**Volume per atom and density calculated for crystals that contain aluminium**

PET-OMAD-S calculations with UPET 0.3.1 were performed for 16 crystals that contain aluminium, and the resulting volume per atom and density are given in the table.

<table>
<tr><th>crystal</th><th>structure</th><th>volume per atom (Å³)</th><th>density (g/cm³)</th></tr>
<tr><td>AlN</td><td>P4_2/mnm</td><td>10.900</td><td>3.1</td></tr>
<tr><td>Al2RhRu</td><td>P4/mmm</td><td>13.103</td><td>8.2</td></tr>
<tr><td>Al2Cu</td><td>Immm</td><td>14.188</td><td>4.6</td></tr>
<tr><td>Al13Os4</td><td>C2/m</td><td>15.216</td><td>7.1</td></tr>
<tr><td>TaAl2</td><td>I4/mmm</td><td>16.413</td><td>7.9</td></tr>
<tr><td>GaAl3As4</td><td>P-3m1</td><td>18.312</td><td>5.1</td></tr>
<tr><td>YAlInP3</td><td>I4mm</td><td>19.729</td><td>4.5</td></tr>
<tr><td>Lu2Al3In3</td><td>Pmm2</td><td>20.722</td><td>7.8</td></tr>
<tr><td>CaAlGe</td><td>P-6m2</td><td>22.187</td><td>3.5</td></tr>
<tr><td>Al2Ga3As4P</td><td>Cm</td><td>22.251</td><td>4.4</td></tr>
<tr><td>Al4Ga4SbAs7</td><td>Pm</td><td>23.488</td><td>4.6</td></tr>
<tr><td>ZnAl2Se4</td><td>Aem2</td><td>23.549</td><td>4.4</td></tr>
<tr><td>Al5Sb4P</td><td>R3m</td><td>27.229</td><td>4.0</td></tr>
<tr><td>Al4GaSb5</td><td>Imm2</td><td>29.019</td><td>4.5</td></tr>
<tr><td>AlGaIn2Sb4</td><td>Pm</td><td>31.552</td><td>5.4</td></tr>
<tr><td>AlGaInBiSb4</td><td>I-4</td><td>33.468</td><td>5.6</td></tr>
</table>

With 33.468 Å³, the volume per atom of AlGaInBiSb4 is the largest in the set. The smallest volume per atom, 10.900 Å³, is calculated for AlN. Within this table, the volume per atom shows no systematic dependence on the density. The density is given by the mean atomic mass divided by the volume per atom. With the mass in u and the volume in Å³, multiplication by 1.6605 yields g/cm³. When the crystals are divided according to whether they contain antimony, mean volumes per atom of 28.951 Å³ (for the 5 that do) and 17.870 Å³ (for the others) are obtained.